## Computed electronic permittivity and static permittivity for crystals that contain nitrogen

The following table summarizes the electronic permittivity and static permittivity of 10 crystals that contain nitrogen, as calculated with the unnamed code at the PBEsol level. No calculation is involved in the mean atomic mass, which is fixed by the formula of each compound.

```
crystal           electronic relative permittivity  static relative permittivity  mean atomic mass (u)
AlN (wurtzite)                                4.57                          8.72                  20.5
AlN (rock salt)                               5.17                         18.39                  20.5
Si3Ge3N8 (Cc)                                 4.72                          9.08                  29.6
Sc2AlGaN4 (I-4)                               6.24                         11.72                  30.3
CuCSN (R3m)                                   5.05                          5.70                  30.4
Si3GeSn2N8 (Cc)                               5.12                         10.98                  36.2
HfSi3Ge2N8 (Cc)                               5.03                          9.79                  37.1
Si6GeSn5N16 (P1)                              5.26                         11.84                  37.8
Si3Sn3N8 (Cc)                                 5.46                         13.11                  39.5
GaN (wurtzite)                                5.90                         10.45                  41.9
```

The highest electronic permittivity in the table is found for Sc2AlGaN4 (6.24), and the lowest for AlN (wurtzite) (4.57). On the whole, crystals with a higher static permittivity are found to have a higher electronic permittivity. A deviation is observed for AlN (rock salt) compared with Sc2AlGaN4. Its static permittivity is higher (18.39 against 11.72), but its electronic permittivity (5.17) is lower than that of Sc2AlGaN4 (6.24).